### A table of crystals of three elements with their elastic constant C11, Young's modulus, density of states near the Fermi level and bulk modulus

Below are the elastic constant C11, Young's modulus, density of states near the Fermi level and bulk modulus of 8 crystals of three elements. We calculated them with vdW-DF-cx, using SIESTA.

| crystal | C11 (GPa) | Young's modulus (GPa) | DOS within 0.2 eV of the Fermi level (states/eV per atom) | bulk modulus (GPa) |
|---|---|---|---|---|
| GeSnPb2 (P-4m2) | 59 | 38.9 | 0.210 | 37.00 |
| LiIn2Pt (Heusler) | 102 | 79.7 | 0.239 | 87.05 |
| Li2InPd (F-43m) | 75 | 59.1 | 0.376 | 64.44 |
| Li2InNi (F-43m) | 81 | 75.9 | 0.480 | 62.30 |
| LiIn2Ir (Heusler) | 131 | 105.2 | 0.376 | 111.64 |
| Li2InAg (F-43m) | 61 | 57.8 | 0.325 | 50.87 |
| GaInSe2 (R3m) | 75 | 43.6 | 0.090 | 30.21 |
| Ta2VP3 (P-6) | 199 | 137.8 | 0.501 | 156.23 |

The highest density of states near the Fermi level belongs to Ta2VP3, with 0.501 states/eV per atom. The lowest density of states near the Fermi level belongs to GaInSe2, with 0.090 states/eV per atom. On the whole, a crystal with a higher Young's modulus also has a higher density of states near the Fermi level. This is a tendency, not a law. LiIn2Pt is an exception. Its Young's modulus is higher than that of Li2InPd (79.7 GPa against 59.1 GPa). Yet its density of states near the Fermi level is lower: 0.239 states/eV per atom against 0.376 states/eV per atom.